### Films with (110) faces compared by density of states near the Fermi level and work function

Here are 6 films with (110) faces with their density of states near the Fermi level and work function, all calculated with vdW-DF in SIESTA. I relaxed the crystal structures beforehand with PBE, a different method from the one behind these values.

| crystal | crystal structure | film | DOS within 0.2 eV of the Fermi level (states/eV per atom) | work function (eV) |
|---|---|---|---|---|
| AlFe2W(110) | Heusler | 8.3 Å | 0.76 | 4.618 |
| Al2CoRu(110) | Heusler | 8.3 Å | 0.82 | 4.582 |
| MnCo3(110) | Pmmm | 6.1 Å | 1.23 | 4.519 |
| MnNi(110) | P4/mmm | 10.4 Å | 0.56 | 4.402 |
| TiCo(110) | CsCl type | 6.3 Å | 0.75 | 3.749 |
| TiC(110) | rock salt | 6.1 Å | 0.21 | 3.494 |

Of all the crystals here, AlFe2W(110) comes out with the largest work function (4.618 eV), while TiC(110) has the smallest (3.494 eV). The density of states near the Fermi level and the work function mostly go together. A higher density of states near the Fermi level usually comes with a larger work function. Against this tendency, MnCo3(110) has a higher density of states near the Fermi level than AlFe2W(110) (1.23 states/eV per atom against 0.76 states/eV per atom) and yet a smaller work function (4.519 eV against 4.618 eV).